Listed here are 9 crystals of space group I-42m that contain phosphorus with their formation energy and lattice parameter a. The values were calculated with PBE+D3(BJ), using CP2K 2026.2. Mean atomic masses are derived from the formulae, not from the calculations.

\begin{tabular}{lrrr}
\hline
crystal & formation energy (eV/atom) & a (Å) & mean atomic mass (u) \\
\hline
Li3PS4 & -1.050 & 5.505 & 22.50 \\
Li3PSe4 & -0.739 & 5.892 & 45.96 \\
Al4As3P & -0.479 & 5.618 & 45.46 \\
Ga4As3P & -0.345 & 5.636 & 66.83 \\
Ga4SbAs2P & -0.280 & 5.757 & 72.68 \\
In4As3P & -0.190 & 6.075 & 89.38 \\
In4SbP3 & -0.139 & 6.074 & 84.25 \\
Ga4Bi2SbP & -0.064 & 6.067 & 106.20 \\
Ga4SbPN2 & -0.038 & 5.172 & 57.45 \\
\hline
\end{tabular}

There is a general tendency for the lattice parameter a to be larger in crystals with a higher mean atomic mass. One exception is Ga4As3P: its mean atomic mass of 66.83 u is higher than the 45.96 u of Li3PSe4, but its lattice parameter a, 5.636 Å, is smaller than that of Li3PSe4, 5.892 Å. Another exception concerns Ga4SbPN2 and Al4As3P. Of the two, Ga4SbPN2 has the higher mean atomic mass, 57.45 u as opposed to 45.46 u, whereas its lattice parameter a is smaller: 5.172 Å for Ga4SbPN2 and 5.618 Å for Al4As3P. The lattice parameter a ranges from 5.172 Å for Ga4SbPN2 to 6.075 Å for In4As3P. The lattice parameter a increases steadily along the series Al4As3P 5.618 Å, Ga4As3P 5.636 Å, In4As3P 6.075 Å, in which one element is replaced by the next below it in its group.